Using GPAW 26.7.0 and PW91, we calculated the density and mean nearest-neighbour distance of 7 elemental crystals, and the table that follows lists them for each crystal.

| crystal | density (g/cm³) | mean nearest-neighbour distance (Å) |
|---|---|---|
| Ag (bcc) | 10.0 | 2.855 |
| In (I4/mmm) | 7.0 | 3.296 |
| Ge (diamond) | 5.0 | 2.495 |
| Y (hcp) | 4.5 | 3.522 |
| C (diamond) | 3.5 | 1.546 |
| Si (I4_1/amd) | 3.0 | 2.511 |
| Al (P6_3/mmc) | 2.7 | 2.857 |

For this set of crystals, the density neither rises nor falls in any recognisable way with the mean nearest-neighbour distance.